## Substitution energy and distance to the site's neighbours of gallium-doped crystals from calculation

Calculations with r2SCAN in VASP provided the substitution energy and distance to the site's neighbours of the 13 gallium-doped crystals listed here.

```
crystal	crystal structure	defect	substitution energy (eV)	mean distance to neighbours (Å)
ZrO2	P2_1/c	Ga-doped, cell of 24 atoms	8.120	2.15
Cr2CoO4	spinel	Ga-doped, cell of 28 atoms	-0.071	1.90
SiGe2	Pm	Ga-doped, cell of 24 atoms	0.252	2.41
La4Pb3	I-43d	Ga-doped, cell of 28 atoms	0.997	3.37
AlN	wurtzite	Ga-doped, cell of 48 atoms	2.062	1.95
ScAl2InS6	R3	Ga-doped, cell of 40 atoms	1.453	2.49
Si3N4	I-43d	Ga-doped, cell of 28 atoms	3.204	1.90
CaAl2	cubic Laves	Ga-doped, cell of 24 atoms	-0.222	2.83
InN	wurtzite	Ga-doped, cell of 36 atoms	-0.791	1.99
Al2O3	R-3c	Ga-doped, cell of 40 atoms	3.327	1.98
Mg	fcc	Ga-doped, cell of 27 atoms	-0.258	3.11
HfSn3O8	Pmmm	Ga-doped, cell of 24 atoms	1.984	2.01
IrO2	rutile	Ga-doped, cell of 24 atoms	-2.692	1.97
```

No clear link between the substitution energy and the distance to the site's neighbours is apparent in these data. Averaged over the 5 crystals that contain oxygen, the distance to the site's neighbours is 2.00 Å, compared with 2.51 Å for the rest.

Only neutral defects are considered, and their energies assume exchange of atoms with the pure elements.